Crystals of space group P6_3/mmc: minimum direct gaps

The following table contains calculated values: the minimum direct gaps of 13 crystals of space group P6_3/mmc, obtained with HSE06@PBE in GPAW 26.7.0. The calculations use structures that had previously been relaxed with PBEsol. The mean atomic mass follows from the formula and is therefore not a calculated result.

```
crystal,mean atomic mass (u),minimum direct gap (eV)
CsZnBr3,87.6,4.56
CsCl,84.2,5.75
Ba3ReH7,55.0,1.39
MoN2,41.3,1.83
K3P,37.1,1.00
Li3Sb,35.6,2.53
YAlO3,32.8,5.75
Li3As,23.9,2.57
AlN,20.5,4.70
SiO2,20.0,7.17
Li3P,12.9,2.87
LiBC,9.9,1.95
Li3N,8.7,3.37
```

The largest minimum direct gap is found for SiO2 and the smallest for K3P. For this set, the minimum direct gap and the mean atomic mass appear to be unrelated.